This page collects ionisation energy, minimum direct gap and electron affinity for 6 films that contain silicon. All values come from PBEsol calculations in VASP 6.6.1. A relaxation with LDA provides the crystal structures for these calculations.

<table>
<tr><th>crystal</th><th>crystal structure</th><th>film</th><th>ionisation energy (eV)</th><th>minimum direct gap (eV)</th><th>electron affinity (eV)</th></tr>
<tr><td>SiGeO4(100)</td><td>Pmn2_1</td><td>8.3 Å</td><td>6.793</td><td>1.3</td><td>5.5</td></tr>
<tr><td>SiO2(001)</td><td>P4_12_12</td><td>8.6 Å</td><td>7.944</td><td>3.7</td><td>4.3</td></tr>
<tr><td>Si2Ge3Sn(11-20)</td><td>P3m1</td><td>8.0 Å, H-capped</td><td>4.487</td><td>1.1</td><td>3.4</td></tr>
<tr><td>ZrSi3O8(100)</td><td>Cmmm</td><td>8.9 Å</td><td>6.744</td><td>2.0</td><td>4.8</td></tr>
<tr><td>MgSiO3(11-20)</td><td>R-3</td><td>7.1 Å</td><td>6.651</td><td>3.6</td><td>3.0</td></tr>
<tr><td>Si3Ge(100)</td><td>C2/m</td><td>18.9 Å, H-capped</td><td>4.562</td><td>0.7</td><td>3.9</td></tr>
</table>

- As a rule, where the ionisation energy is higher, the minimum direct gap is larger too.
- The tendency does not hold for SiGeO4(100) and MgSiO3(11-20). With 6.793 eV against 6.651 eV, SiGeO4(100) has the higher ionisation energy, yet its minimum direct gap (1.3 eV) is smaller than that of MgSiO3(11-20) (3.6 eV).
- With 6.744 eV and 6.651 eV, ZrSi3O8(100) and MgSiO3(11-20) hardly differ in ionisation energy. Their minimum direct gaps, 2.0 eV and 3.6 eV, differ clearly.
- Averaging the minimum direct gap gives 1.0 eV over the 3 crystals that contain germanium and 3.1 eV over the others.